For 9 crystals of space group Amm2 we computed the densities of states near the Fermi level with PBE in SIESTA, and the results are collected in the table. We list the mean atomic mass as well, but it is fixed by the formula and not computed in these runs.

| crystal | DOS within 0.2 eV of the Fermi level (states/eV per atom) | mean atomic mass (u) |
|---|---|---|
| Cu5AgSb2 | 0.24 | 83.64 |
| La2NiSi6 | 0.36 | 56.11 |
| La2PdSi6 | 0.36 | 61.42 |
| La2PtSi6 | 0.37 | 71.27 |
| TiTaAl4 | 0.43 | 56.12 |
| Nb2Si2Ge3C | 0.68 | 58.99 |
| Zr3Ta3Ga4 | 0.73 | 109.54 |
| TiAl2CoNi2 | 0.73 | 46.36 |
| Fe3CoNiPt | 0.89 | 80.04 |

Taken side by side, the density of states near the Fermi level and the mean atomic mass of these crystals scatter without a clear pattern. The 3 crystals that contain lanthanum have a mean density of states near the Fermi level of 0.36 states/eV per atom, the others one of 0.62 states/eV per atom.